A table of surface energy and mean nearest-neighbour distance for films with (10-11) faces

Below are the surface energy and mean nearest-neighbour distance of 8 films with (10-11) faces, obtained from SevenNet-0 calculations in SevenNet.

| crystal | crystal structure | film | surface energy (J/m²) | mean nearest-neighbour distance (Å) |
|---|---|---|---|---|
| Bi(10-11) | R-3m | 14.8 Å | 0.19 | 3.092 |
| CaZn2Sb2(10-11) | P-3m1 | 3.5 Å | 0.34 | 2.777 |
| CaMg2Sb2(10-11) | P-3m1 | 14.2 Å | 0.54 | 2.907 |
| LaAl2Pb2(10-11) | P-3m1 | 10.9 Å | 0.55 | 3.001 |
| Al4Cd(10-11) | R-3m | 5.0 Å | 0.58 | 2.791 |
| LaCu2(10-11) | P6/mmm | 13.2 Å | 0.72 | 2.659 |
| AlCu4(10-11) | R-3m | 4.5 Å | 1.35 | 2.471 |
| Rh(10-11) | hcp | 4.2 Å | 1.59 | 2.548 |

The surface energy broadly decreases as the mean nearest-neighbour distance increases across the table. One departure from this trend concerns LaAl2Pb2(10-11) and CaZn2Sb2(10-11). Although the mean nearest-neighbour distance of LaAl2Pb2(10-11) is larger (3.001 Å versus 2.777 Å), its surface energy is higher (0.55 J/m² versus 0.34 J/m²). Among these crystals, the mean nearest-neighbour distance is largest for Bi(10-11) (3.092 Å) and smallest for AlCu4(10-11) (2.471 Å).